GPAW was used with PBEsol to calculate the minimum direct gaps of the 8 crystals of space group Cm tabulated below. Structures were taken as relaxed with PBE prior to the calculations reported here. Please note that the mean atomic mass is fixed by the formula alone and is not one of the calculated quantities.

```
crystal	mean atomic mass (u)	minimum direct gap (eV)
TaNbS5	62.0	0.8
Si11Sn	35.6	0.3
Al2GaInS6	43.1	1.3
Zn2Cd3S5	62.8	1.2
ScAlIn2O6	39.8	2.1
TaNbO5	50.6	2.9
TaNbSe5	95.5	0.7
ZrHf3O8	62.9	4.8
```

Of the crystals listed, Si11Sn has the smallest minimum direct gap (0.3 eV) and ZrHf3O8 the largest (4.8 eV). The minimum direct gap of a crystal here gives little indication of its mean atomic mass.